**Calculated gap between filled and empty levels and outward shift of the neighbours for point defects in crystals that contain sulfur**

The table below lists the gap between filled and empty levels and outward shift of the neighbours of 10 point defects in crystals that contain sulfur, calculated with rev-vdW-DF2 in VASP.

| crystal | crystal structure | defect | gap between filled and empty levels (eV) | mean outward shift of neighbours (Å) |
|---|---|---|---|---|
| WMoSe2S2 | P-6m2 | W-on-Se antisite, cell of 24 atoms | 0.000 | -0.05 |
| SbS | P-3m1 | S-on-Sb antisite (site 3 of 3), cell of 36 atoms | 0.000 | 0.03 |
| PdPtSe2S2 | P-1 | Pd-on-Pt antisite (site 2 of 2), cell of 24 atoms | 0.214 | 0.01 |
| Sb4Se3S3 | P2_1/m | Sb vacancy (next to 3 S and 3 Se), cell of 39 atoms | 0.000 | 0.03 |
| Mo2TeS3 | P3m1 | S vacancy (site 3 of 3), cell of 23 atoms | 0.000 | -0.01 |
| Ni2SbPS6 | P31m | Ni vacancy, cell of 29 atoms | 0.000 | 0.09 |
| WMo3Te4S4 | Pm | S vacancy (site 1 of 4), cell of 23 atoms | 0.259 | -0.06 |
| SiS2 | Ibam | S-on-Si antisite, cell of 36 atoms | 1.874 | 0.01 |
| WMoSe3S | P3m1 | Mo-on-S antisite, cell of 24 atoms | 0.000 | -0.06 |
| ZrHfS4 | P-3m1 | Zr vacancy, cell of 23 atoms | 1.138 | 0.26 |

For the rest of the table the mean outward shift of the neighbours is 0.07 Å, whereas for the 4 crystals that contain molybdenum it is -0.04 Å. Comparing the columns for gap between filled and empty levels and outward shift of the neighbours reveals no consistent trend.